Band gap and net spin moment per atom across a set of crystals that contain manganese

The table lists the band gap and net spin moment per atom of 9 crystals that contain manganese, all calculated with PBEsol+U in VASP. Before these calculations, all structures were relaxed with PBEsol.

| crystal | band gap (eV) | net moment per atom (μB) |
|---|---|---|
| MnTl4SnF12 (R-3m) | 2.353 | 0.2 |
| MnZnTe2 (Cm) | 1.576 | 0.0 |
| Ca2TiMnO6 (Fm-3m) | 1.514 | 0.3 |
| Sr2TiMnO6 (Fm-3m) | 1.297 | 0.3 |
| Mn2MoGeO7 (Cm) | 1.294 | 0.9 |
| Ba2TiMnO6 (Fm-3m) | 0.959 | 0.3 |
| TiMnPb2O6 (Fm-3m) | 0.629 | 0.3 |
| MnCrN2F2 (Cmmm) | 0.000 | 0.8 |
| MnNF (Cmmm) | 0.000 | 1.0 |

Of all entries, MnNF shows the largest net spin moment per atom and MnZnTe2 the smallest, with 1.0 μB and 0.0 μB respectively. Where the band gap is larger, the net spin moment per atom is usually smaller.

An exception is Mn2MoGeO7 against TiMnPb2O6: Mn2MoGeO7 has the larger band gap of the two (1.294 eV against 0.629 eV), yet its net spin moment per atom of 0.9 μB is larger than that of TiMnPb2O6 (0.3 μB). On average, the net spin moment per atom is 0.7 μB for the 3 crystals that contain fluorine and 0.3 μB for the rest. With a band gap of 1.297 eV for Sr2TiMnO6 and 1.294 eV for Mn2MoGeO7, the two are almost alike in this respect, while their net spin moments per atom of 0.3 μB and 0.9 μB differ clearly.